**Band gap and effective electron mass of selected crystals that contain germanium**

Calculation setup: LDA, code CP2K. The table gives band gap and effective electron mass for 9 crystals that contain germanium. Before these calculations, all crystal structures were relaxed with r2SCAN. Mean atomic mass comes from the formula alone, not from the calculations.

| crystal | structure | band gap (eV) | mean atomic mass (u) | electron mass (mₑ) |
|---|---|---|---|---|
| Si5GeN8 | I-4 | 3.6 | 23.22 | 0.6 |
| ZrSi4GeN8 | I-4 | 2.4 | 27.73 | 0.6 |
| Ge2SiN4 | Cc | 2.8 | 32.77 | 0.3 |
| SiGe5N8 | I-4 | 2.4 | 35.95 | 0.3 |
| Ge3N4 | P31c | 2.4 | 39.13 | 0.3 |
| GeC | P3m1 | 2.2 | 42.32 | 0.4 |
| Zr3Ge3N8 | C2 | 1.5 | 43.12 | 0.6 |
| Si8Ge7C | C2 | 0.4 | 46.57 | 0.3 |
| LaGe2BiO6 | R-3m | 0.6 | 58.91 | 0.6 |

Crystals with a larger band gap tend to have a lower mean atomic mass, though not without exceptions. The tendency breaks for Ge2SiN4 and ZrSi4GeN8. Although the band gap of Ge2SiN4 (2.8 eV) is larger than that of ZrSi4GeN8 (2.4 eV), the mean atomic mass of Ge2SiN4 (32.77 u) is higher than that of ZrSi4GeN8 (27.73 u). Splitting the table, the 6 crystals that contain nitrogen average 2.5 eV in band gap, against 1.1 eV for all others. Band gap ranges from 0.4 eV for Si8Ge7C to 3.6 eV for Si5GeN8.